# Maximum atomic spin moment and gap between filled and empty levels computed for a set of point defects in crystals that contain aluminium

Below are calculated maximum atomic spin moment and gap between filled and empty levels for 7 point defects in crystals that contain aluminium. The method throughout is LAK, and the code is VASP. The atomic positions and cell shapes used here were obtained earlier with r2SCAN.

| crystal | crystal structure | defect | max. spin moment of an atom (μB) | gap between filled and empty levels (eV) |
|---|---|---|---|---|
| AlGa2InO6 | R3 | Cd-doped, cell of 40 atoms | 0.1 | 0.00 |
| AlGa2AsP2 | P3m1 | As vacancy, cell of 23 atoms | 0.2 | 0.04 |
| AlN | zinc blende | Ge-doped, cell of 32 atoms | 0.3 | 0.00 |
| TaNb3Al4O16 | Immm | Al vacancy (site 1 of 2), cell of 23 atoms | 0.4 | 0.00 |
| Al2GaInN4 | Pm | Al vacancy (site 2 of 2), cell of 31 atoms | 0.5 | 0.46 |
| Al3GaAs2P2 | Pm | Ga vacancy, cell of 31 atoms | 0.3 | 0.31 |
| AlBN2 | P-4m2 | Pb-doped, cell of 32 atoms | 0.2 | 0.80 |

As far as this table goes, the maximum atomic spin moment and the gap between filled and empty levels are not related in any obvious way.